## Computed mean nearest-neighbour distance, band gap and density, crystals of space group Immm

Given: the mean nearest-neighbour distance, band gap and density of 14 crystals of space group Immm, as calculated with PBE+D3(BJ) in CP2K 2026.2. The mean atomic mass follows directly from the formula and is not a calculated value.

| crystal | mean nearest-neighbour distance (Å) | mean atomic mass (u) | band gap (eV) | density (g/cm³) |
|---|---|---|---|---|
| CuAgAu2Sn2 | 2.74 | 134 | 0.00 | 11.6 |
| Sb2Te3 | 3.10 | 125 | 0.00 | 6.7 |
| InCd3 | 2.97 | 113 | 0.00 | 8.0 |
| Mg2SnTe3 | 2.99 | 92 | 0.00 | 5.4 |
| CsO | 2.24 | 74 | 1.69 | 4.6 |
| Mg2SnSe3 | 2.76 | 67 | 0.45 | 4.9 |
| RbO | 2.18 | 51 | 1.81 | 3.7 |
| Mg2SnS3 | 2.62 | 44 | 0.80 | 3.6 |
| Al2Cu | 2.66 | 39 | 0.00 | 4.6 |
| BaCa2F6 | 2.42 | 37 | 6.84 | 3.9 |
| SrCa2F6 | 2.39 | 31 | 7.03 | 3.6 |
| SiGe3O8 | 1.84 | 31 | 1.77 | 5.6 |
| Na2LiF3 | 2.17 | 18 | 6.68 | 2.7 |
| NaLi2F3 | 2.03 | 16 | 7.54 | 2.7 |

Crystals with a larger band gap mostly have a lower mean atomic mass. Compare CsO and Al2Cu: CsO has the larger band gap (1.69 eV, 0.00 eV), but the higher mean atomic mass (74 u, 39 u). Across Mg2SnS3 0.80 eV, Mg2SnSe3 0.45 eV, Mg2SnTe3 0.00 eV, where one element moves down its group, the band gap drops step by step. For the 4 crystals that contain fluorine, the mean band gap is 7.02 eV. For the rest it is 0.65 eV.

Band gaps calculated with PBE+D3(BJ) are usually smaller than measured ones.